For this report I calculated the mean nearest-neighbour distance and density of 16 crystals of space group P-6m2, using PBEsol in VASP 6.6.1, and the results are gathered in the table below.

```
crystal     mean nearest-neighbour distance (Å)  density (g/cm³)
Fe6NiAg                                   2.434             9.16
TaInSe2                                   2.667             8.19
Cu4Te3Se                                  2.629             7.85
AlCu2Sn                                   2.484             6.83
GaInN2                                    2.058             6.73
Zr2V                                      2.813             6.71
ScTlCu2O4                                 1.908             6.62
Y2AuP3                                    2.696             6.30
ScGaIn2Te6                                2.822             5.72
Al6CuIr                                   2.486             5.69
InBN2                                     1.943             5.54
Al2SbAs                                   2.691             5.07
LiCdB2                                    2.010             4.83
Be3In                                     2.381             4.44
Zn2BrCl3                                  2.383             3.59
Na3LiS4                                   2.474             2.07
```

Of the crystals in the table, ScGaIn2Te6 has the largest mean nearest-neighbour distance (2.822 Å) and ScTlCu2O4 has the smallest mean nearest-neighbour distance (1.908 Å). Knowing the density of a crystal in this table does not say much about its mean nearest-neighbour distance. GaInN2 and Zr2V have almost the same density (6.73 g/cm³ and 6.71 g/cm³), but their mean nearest-neighbour distance differs clearly, at 2.058 Å and 2.813 Å.